The table lists band gaps for 7 crystals of space group P3m1 that contain oxygen, calculated with PBE in ABINIT 10.8.3. Before these calculations, all structures had been relaxed with PBEsol. Mean atomic mass: from the formula, not from the calculations.

| crystal | mean atomic mass (u) | band gap (eV) |
|---|---|---|
| HfHgCO | 101.77 | 0.2 |
| ZrHgCO | 79.96 | 0.2 |
| VPbCO | 71.54 | 0.0 |
| ZnCdO2 | 52.45 | 0.0 |
| Zn4S3O | 46.71 | 0.8 |
| YScO3 | 36.37 | 3.7 |
| CaZnO2 | 34.36 | 1.7 |

Mean band gap: 0.1 eV for the 3 crystals that contain carbon, 1.6 eV for the rest. The table shows a tendency toward a lower mean atomic mass in crystals with a larger band gap.

Compare HfHgCO and VPbCO: band gap 0.2 eV against 0.0 eV, mean atomic mass 101.77 u against 71.54 u. Here the larger band gap comes with a mean atomic mass that is higher. Likewise, ZrHgCO has a larger band gap than ZnCdO2 (0.2 eV against 0.0 eV) and still a higher mean atomic mass (79.96 u against 52.45 u). As is usual for PBE, the band gaps here are likely smaller than measured ones.